### Bulk modulus, density, Debye temperature and Young's modulus of crystals that contain tantalum

This table summarises the bulk modulus, density, Debye temperature and Young's modulus of 21 crystals that contain tantalum. The values are not measured but were calculated with PET-OMat-S in UPET.

\begin{tabular}{lrrrr}
\hline
crystal & bulk modulus (GPa) & density (g/cm³) & elastic Debye temperature (K) & Young's modulus (GPa) \\
\hline
Ta3Nb3W2 (Pmmm) & 202.4 & 13.992 & 197.2 & 91.89 \\
TaIr (P4/mmm) & 260.9 & 19.203 & 301.1 & 265.38 \\
TaCrN2 (P3m1) & 202.9 & 9.051 & 322.6 & 121.47 \\
Ta4V6SiPb (P-3m1) & 178.4 & 11.162 & 329.8 & 181.53 \\
Ta2NiO6 (P-1) & 82.3 & 7.379 & 352.5 & 116.44 \\
TaAl10Cu (R-3) & 91.5 & 4.416 & 357.0 & 86.25 \\
Ta4SeS3N4 (I4mm) & 193.3 & 9.981 & 404.7 & 216.59 \\
Ta3Si2Ge4 (C2) & 160.0 & 10.346 & 413.7 & 253.68 \\
TaNb2Ru9 (Cmmm) & 252.5 & 11.917 & 421.5 & 300.56 \\
Ba2TaRuO6 (Fm-3m) & 162.1 & 7.928 & 439.6 & 204.83 \\
Ta2W3N5 (P-6m2) & 341.3 & 15.381 & 473.7 & 393.57 \\
Ba2TaAlO6 (Fm-3m) & 162.5 & 7.357 & 490.8 & 227.08 \\
Ta2NbMoP4 (P3m1) & 195.0 & 8.963 & 491.6 & 307.47 \\
HfTaNbVO8 (Cmm2) & 195.8 & 7.151 & 497.7 & 222.12 \\
ZrTaNb4N6 (C2/m) & 276.0 & 8.985 & 502.4 & 271.84 \\
ZrTaN2 (P-3m1) & 260.6 & 10.587 & 515.7 & 343.83 \\
TaNbWC3 (P3m1) & 326.3 & 12.368 & 541.9 & 420.34 \\
HfTaVC3 (P3m1) & 266.7 & 11.343 & 598.9 & 449.28 \\
TaV2WC4 (C2/m) & 291.9 & 10.681 & 620.2 & 436.58 \\
TaCrMo4N6 (P3m1) & 316.5 & 9.730 & 682.0 & 478.98 \\
Ta2V3CN4 (Amm2) & 331.1 & 9.961 & 733.5 & 549.75 \\
\hline
\end{tabular}

- The table shows a broad tendency for the Young's modulus to follow the Debye temperature: where the Debye temperature is higher, the Young's modulus is usually higher too.
- Ba2TaRuO6 departs from this tendency. Its Debye temperature is higher than that of TaIr (439.6 K against 301.1 K), yet its Young's modulus is lower (204.83 GPa against 265.38 GPa).
- The Young's modulus is highest for Ta2V3CN4, at 549.75 GPa, and lowest for TaAl10Cu, at 86.25 GPa.